The table lists the effective hole mass, electron affinity and band gap of 6 sheets that contain tellurium, calculated with r2SCAN in VASP 6.6.1. Relaxation of the crystal structures had been done with PBE+D3(BJ) before the present calculations.

| crystal | form | hole mass (mₑ) | electron affinity (eV) | band gap (eV) |
|---|---|---|---|---|
| Sb2Te3 | 3 layers | 0.11 | 4.2 | 0.310 |
| BiSb3Te2Se4 | 2 layers | 1.42 | 4.6 | 0.697 |
| TeO2 | 2 layers | 0.57 | 3.5 | 2.662 |
| Bi2Sb4Te6Se3 | single layer | 0.47 | 4.2 | 1.000 |
| CrGeTe3 | 2 layers | 0.26 | 4.6 | 0.528 |
| CdMoTeO6 | 2 layers | 5.97 | 5.0 | 3.396 |

Crystals with a larger band gap tend to have a larger effective hole mass as well, though not without exception. TeO2 and BiSb3Te2Se4 go against this tendency: TeO2 has the larger band gap of the two (2.662 eV against 0.697 eV), yet its effective hole mass, 0.57 mₑ, is smaller than that of BiSb3Te2Se4, 1.42 mₑ. No crystal here exceeds CdMoTeO6 in effective hole mass, and none falls below Sb2Te3.